Values of band gaps for 9 crystals that contain lead are given below. They were calculated with GPAW at the LDA level. The geometries used here come from a prior r2SCAN+rVV10 relaxation. Mean atomic mass comes from the chemical formula, not from the calculations.

\begin{tabular}{lrrr}
\hline
crystal & structure & band gap (eV) & mean atomic mass (u) \\
\hline
Ga2Pb2Te5 & P-3m1 & 0.00 & 132 \\
SiPbC2 & Pmm2 & 0.00 & 65 \\
GePbC2 & P3m1 & 0.00 & 76 \\
SnPbO2 & Pma2 & 1.44 & 89 \\
GeSnPb6Se8 & Cm & 0.18 & 129 \\
LaNbPb2O6 & Pmm2 & 1.68 & 74 \\
CdPbS2 & P-6m2 & 0.00 & 96 \\
Pb4TeSeS2 & Pm & 0.39 & 137 \\
TaPb2BiO6 & Pmm2 & 1.23 & 90 \\
\hline
\end{tabular}

We find no clear trend of the band gap with the mean atomic mass in this set. The mean band gap is 1.45 eV for crystals that contain oxygen, of which there are 3. For the rest it is 0.10 eV.